Debye temperature, bulk modulus and formation energy of crystals of space group Cmc2_1

Calculated values of Debye temperature, bulk modulus and formation energy are given for 14 crystals of space group Cmc2_1. The calculations used MACE-MPA-0+D3(BJ) in MACE.

\begin{tabular}{lrrr}
\hline
crystal & elastic Debye temperature (K) & bulk modulus (GPa) & formation energy (eV/atom) \\
\hline
Li2AgI3 & 99.2 & 20.7 & -1.12 \\
Zn2CdTe3 & 185.8 & 48.7 & -0.37 \\
In3SbAs2 & 197.6 & 51.2 & -0.14 \\
RbNaS3 & 211.2 & 21.3 & -0.87 \\
RbKS3 & 213.9 & 19.9 & -0.96 \\
Zn3Te2S & 226.1 & 56.2 & -0.53 \\
In3As2P & 239.9 & 62.7 & -0.19 \\
Na2GeS3 & 250.3 & 33.5 & -0.93 \\
Li2SnS3 & 274.1 & 36.9 & -1.01 \\
GeSb2O5 & 302.2 & 58.7 & -1.63 \\
Li2GeS3 & 305.2 & 39.6 & -1.00 \\
MgZnCdO3 & 334.5 & 112.0 & -1.85 \\
Ti2N2O & 370.0 & 30.3 & -1.86 \\
Hf2GeN2O3 & 408.1 & 137.0 & -2.19 \\
\hline
\end{tabular}

The Debye temperature and the formation energy broadly run in opposite directions: crystals with a higher Debye temperature generally have a lower formation energy. Compare In3As2P with Li2AgI3: the Debye temperature is 239.9 K against 99.2 K, so higher for In3As2P, while the formation energy of In3As2P is higher, -0.19 eV/atom against -1.12 eV/atom. Averaged over the 4 crystals that contain oxygen, the Debye temperature is 353.7 K. The remaining crystals average 220.3 K.